This table collects calculated formation energy and density for 18 crystals that contain gold, obtained with PBEsol in VASP.

| crystal | structure | formation energy (eV/atom) | density (g/cm³) |
|---|---|---|---|
| CrAu4 | C2/m | 0.04 | 16.97 |
| CdAuPdPt | P2/m | −0.19 | 15.67 |
| NiAu | R-3m | 0.17 | 15.24 |
| GaAgAu2 | F-43m | −0.05 | 14.19 |
| MnBe3Au3Hg | R3 | 0.03 | 12.97 |
| VNiAu | Imm2 | −0.12 | 12.80 |
| InAgAuPd3 | P3m1 | −0.31 | 12.74 |
| Zr2In3Au3 | Amm2 | −0.37 | 11.82 |
| In3Au2Pd | Cmmm | −0.21 | 11.11 |
| TlAuO | Cmme | −0.24 | 10.40 |
| Mg4Au3Rh | Im-3m | −0.56 | 9.96 |
| Y3CuAu2 | P-3m1 | −0.65 | 9.23 |
| In8AgAu | C222 | −0.06 | 8.35 |
| LiLa3Au2O6 | C2/m | −2.43 | 6.81 |
| Ca2AuN | Cmcm | −0.84 | 6.30 |
| NaAuCl2 | Amm2 | −0.79 | 5.63 |
| KAuCl2 | Amm2 | −0.83 | 5.08 |
| K2AuAsCl6 | Fm-3m | −1.08 | 3.56 |

The density ranges from 3.56 g/cm³ for K2AuAsCl6 to 16.97 g/cm³ for CrAu4. As a tendency, the formation energy increases with the density, so crystals with a higher density mostly show a higher formation energy. An exception is InAgAuPd3, whose density of 12.74 g/cm³ is higher than that of In8AgAu (8.35 g/cm³), while its formation energy, −0.31 eV/atom, is lower than that of In8AgAu, −0.06 eV/atom. Grouping the crystals shows that the 3 which contain chlorine reach a mean density of 4.76 g/cm³, against 11.64 g/cm³ for the others.